Listed below are 9 crystals that contain tellurium with their volume per atom, density and shear modulus. The values were calculated in LAMMPS at the Stillinger-Weber level. The column of mean atomic mass was derived from the formulas alone.

\begin{tabular}{lrrrrr}
\hline
crystal & structure & mean atomic mass (u) & volume per atom (Å³) & density (g/cm³) & shear modulus (GPa) \\
\hline
Zn2Cd3Hg5Te10 & P1 & 137 & 32.64 & 7.0 & 17.03 \\
Cd4HgTe4S & Imm2 & 119 & 31.89 & 6.2 & 20.40 \\
Zn2HgTe3 & P1 & 119 & 28.42 & 7.0 & 14.10 \\
Zn3CdTe3Se & P3m1 & 96 & 28.11 & 5.7 & 22.03 \\
Zn5Te4Se & I-4 & 92 & 27.17 & 5.6 & 24.61 \\
Zn2Cd2TeSe2S & P3 & 84 & 25.76 & 5.4 & 31.85 \\
Cd6TeSeS4 & R3 & 84 & 26.69 & 5.2 & 34.62 \\
Zn2Cd4TeS5 & C2 & 72 & 24.51 & 4.9 & 36.90 \\
Zn5TeS4 & R3m & 58 & 21.77 & 4.4 & 34.93 \\
\hline
\end{tabular}

The calculated shear modulus was highest for Zn2Cd4TeS5 (36.90 GPa) and lowest for Zn2HgTe3 (14.10 GPa). In most cases, a higher shear modulus went with a lower density. One counterexample was Zn2Cd4TeS5, whose shear modulus of 36.90 GPa was higher than that of Zn5TeS4, at 34.93 GPa. Its density, 4.9 g/cm³, was nevertheless higher than the 4.4 g/cm³ found for Zn5TeS4. Averaged over the 3 crystals that contain mercury, the shear modulus was 17.18 GPa. For the rest it was 30.82 GPa.